The table lists the densities of states near the Fermi level of 13 crystals that contain tin, calculated with optB88-vdW in VASP. The geometries come from a prior relaxation with r2SCAN. The mean atomic mass was obtained from the formula of each crystal, not calculated.

| crystal | mean atomic mass (u) | DOS within 0.2 eV of the Fermi level (states/eV per atom) |
|---|---|---|
| SiSnAs2 (I-42d) | 74 | 0.10 |
| RuSn2 (I4/mcm) | 113 | 0.66 |
| Au5Sn (R32) | 184 | 0.29 |
| Ge3Sn (P2_1/m) | 84 | 0.13 |
| Ni5Sn (R32) | 69 | 1.30 |
| Si3Ge3SnC (Pm) | 54 | 0.14 |
| MnCu2Sn (Cmcm) | 75 | 0.52 |
| Si2GeSnC2 (Cm) | 45 | 0.06 |
| Zr2Si3Sn2C3 (P3m1) | 54 | 0.55 |
| Pd5Sn (R32) | 108 | 0.64 |
| CdAu2SnTe4 (I-42m) | 142 | 0.13 |
| Cu5Sn (R32) | 73 | 0.28 |
| Ag2Sn (Cmcm) | 111 | 0.26 |

No clear trend connects density of states near the Fermi level with mean atomic mass in this set.